This section reports calculated density of states near the Fermi level and work function for 7 sheets that contain tantalum. All values come from vdW-DF-cx calculations carried out in SIESTA. Structural relaxation was carried out separately, with PBE+D3(BJ), before the present calculations were run.

```json
[
  {"crystal": "Ta2WS6", "form": "2 layers", "DOS within 0.2 eV of the Fermi level (states/eV per atom)": 0.54, "work function (eV)": 6.1},
  {"crystal": "TaNb2Se6", "form": "2 layers", "DOS within 0.2 eV of the Fermi level (states/eV per atom)": 0.52, "work function (eV)": 5.3},
  {"crystal": "TaS2", "form": "4 layers", "DOS within 0.2 eV of the Fermi level (states/eV per atom)": 0.76, "work function (eV)": 6.1},
  {"crystal": "Ta2PdSe6", "form": "single layer", "DOS within 0.2 eV of the Fermi level (states/eV per atom)": 0.13, "work function (eV)": 5.3},
  {"crystal": "Hf3TaSe5S3", "form": "2 layers", "DOS within 0.2 eV of the Fermi level (states/eV per atom)": 0.29, "work function (eV)": 5.2},
  {"crystal": "TaWS4", "form": "single layer", "DOS within 0.2 eV of the Fermi level (states/eV per atom)": 0.41, "work function (eV)": 6.0},
  {"crystal": "TaSnTe4", "form": "2 layers", "DOS within 0.2 eV of the Fermi level (states/eV per atom)": 0.33, "work function (eV)": 5.1}
]
```

Crystals with a higher density of states near the Fermi level tend, on the whole, to have a larger work function as well. TaSnTe4 and Ta2PdSe6 illustrate an exception: the density of states near the Fermi level of TaSnTe4 (0.33 states/eV per atom) is higher than that of Ta2PdSe6 (0.13 states/eV per atom), but the work function of TaSnTe4 (5.1 eV) is smaller than that of Ta2PdSe6 (5.3 eV). Splitting the table, the 3 entries that contain selenium average 0.31 states/eV per atom in density of states near the Fermi level, compared with 0.51 states/eV per atom for the others.